### Density of states near the Fermi level and surface energy of films that contain nickel from calculation

Calculated density of states near the Fermi level and surface energy of 13 films that contain nickel are collected in the table. All values were obtained with LDA in SIESTA.

\begin{tabular}{lrrrr}
\hline
crystal & crystal structure & film & DOS within 0.2 eV of the Fermi level (states/eV per atom) & surface energy (J/m²) \\
\hline
NiAs2(100) & Pnnm & 11.8 Å & 0.3 & 1.73 \\
NiPdSi2(100) & P2\_1 & 4.5 Å & 0.4 & 1.24 \\
NiPtSi2(010) & Pmc2\_1 & 17.2 Å & 0.4 & 2.59 \\
BaNiS2(001) & P4/nmm & 8.8 Å & 0.5 & 0.40 \\
NiIrSi2(100) & Pmn2\_1 & 7.0 Å & 0.5 & 2.58 \\
NiPtGe2(010) & P2\_1/m & 3.6 Å & 0.5 & 1.48 \\
InNiAg(100) & I4mm & 6.3 Å & 0.6 & 1.50 \\
Ni2Cu5(100) & C2/m & 8.2 Å & 0.6 & 2.73 \\
NbNi3(100) & Pmmn & 4.2 Å & 0.9 & 2.91 \\
FeNi(100) & Pmmn & 7.5 Å & 1.1 & 3.34 \\
Ni3Sn(0001) & P6\_3/mmc & 4.2 Å & 1.4 & 2.01 \\
CoNi2(0001) & CdI2 type & 6.0 Å & 1.4 & 2.82 \\
FeCoNi(010) & Imm2 & 3.5 Å & 1.6 & 3.44 \\
\hline
\end{tabular}

A higher surface energy is, in most cases, accompanied by a higher density of states near the Fermi level. NiAs2(100) departs from this trend. Its surface energy is higher than that of BaNiS2(001) (1.73 J/m² against 0.40 J/m²), yet its density of states near the Fermi level is lower (0.3 states/eV per atom against 0.5 states/eV per atom). Of the crystals in the table, FeCoNi(010) has the highest surface energy (3.44 J/m²) and BaNiS2(001) the lowest surface energy (0.40 J/m²).